Crystals that contain chromium: calculated formation energy and density

The table below lists the formation energy and density of 9 crystals that contain chromium. I calculated all values with PET-OMat-S in UPET.

```
crystal     structure  formation energy (eV/atom)  density (g/cm³)
ZnCr2Te4       spinel                     -0.2954            6.038
TaCrSe4          Cmmm                     -0.5001            6.707
Sr3CrN3        P6_3/m                     -0.8743            4.174
Cr6SiSnB          P-6                     -0.0150            7.046
Na3CrCl6        P-31c                     -1.7171            2.208
Ta3NbCr2C6       Pmm2                     -0.3142           10.544
Cr2Se3            R-3                     -0.5248            5.486
MnCrSi2        Pmn2_1                     -0.2512            5.701
VCr2        CdI2 type                      0.2793            6.855
```

A higher formation energy usually goes with a higher density here. Compare MnCrSi2 with TaCrSe4. Although MnCrSi2 has the higher formation energy, -0.2512 eV/atom against -0.5001 eV/atom, its density of 5.701 g/cm³ is lower than that of TaCrSe4, 6.707 g/cm³. I find the highest formation energy for VCr2, 0.2793 eV/atom, and the lowest for Na3CrCl6, -1.7171 eV/atom.